# Crystals that contain potassium: volume per atom and density

We calculate the volume per atom and density of 11 crystals that contain potassium with PBE in VASP and collect the values in the table below. Unlike the other columns, the mean atomic mass follows directly from the formula.

```
crystal    structure  volume per atom (Å³)  mean atomic mass (u)  density (g/cm³)
KAg3        P6_3/mmc                  28.5                 90.68             5.28
KAl3Pb2       P6/mmm                  29.3                 89.07             5.05
KI2        CdI2 type                  46.8                 97.63             3.46
K3Zn2Bi       P6/mmm                  38.8                 76.17             3.26
KP5           P6/mmm                  18.9                 32.33             2.84
KCd2          rutile                  54.0                 87.97             2.70
K3TeH          Pm-3m                  31.4                 49.18             2.60
K3SBr          Pm-3m                  42.4                 45.85             1.79
K3Eu           Fm-3m                  66.0                 67.31             1.69
KC       zinc blende                  35.0                 25.55             1.21
K2Be          I4/mmm                  44.5                 29.07             1.08
```

Of all entries, KAg3 reaches the highest density (5.28 g/cm³), while K2Be stays at the lowest (1.08 g/cm³). The table shows a tendency for the mean atomic mass to increase with the density. KP5 breaks the pattern relative to K3Eu. Its density is higher (2.84 g/cm³ against 1.69 g/cm³), and still its mean atomic mass is lower (32.33 u against 67.31 u). Although the atoms of K3Eu are heavier, K3Eu is the less dense crystal because they take up more room: 66.0 Å³ per atom against 18.9 Å³ for KP5. Density is mean atomic mass divided by volume per atom, so the larger volume outweighs the extra mass.